**Band gap and volume per atom: values for crystals of space group P2/m**

Calculations with r2SCAN+rVV10 in the unnamed plane-wave code supplied the band gap and volume per atom shown below for 14 crystals of space group P2/m. The mean atomic mass is not a calculated result but follows directly from the formula.

```
crystal    band gap (eV)  mean atomic mass (u)  volume per atom (Å³)
Al2PBrCl2            2.3                  39.3                26.340
TiTaNb2C4            0.0                  57.8                10.899
HfPdS4               0.4                  68.9                20.468
TiTaAl2              0.0                  70.7                16.685
SnSeS                1.1                  76.6                24.752
In4Se3S3             0.5                  79.2                24.310
HfPdSe4              0.0                 100.1                23.186
ZrPtSe4              0.3                 100.4                23.499
NbPtSe4              0.0                 100.6                22.624
GeSnI2Br2            1.8                 100.8                34.740
TaSnSe4              0.0                 102.6                25.076
Sb4Te4SeS            0.2                 110.8                30.463
VSnTe4               0.0                 113.3                29.033
CaPbI4               3.2                 125.8                41.407
```

As a rule, though not without exceptions, the crystals whose mean atomic mass is higher also have the larger volume per atom. The tendency does not hold for NbPtSe4 and Al2PBrCl2. With a mean atomic mass of 100.6 u, NbPtSe4 exceeds Al2PBrCl2 (39.3 u), while its volume per atom of 22.624 Å³ is smaller than the 26.340 Å³ of Al2PBrCl2.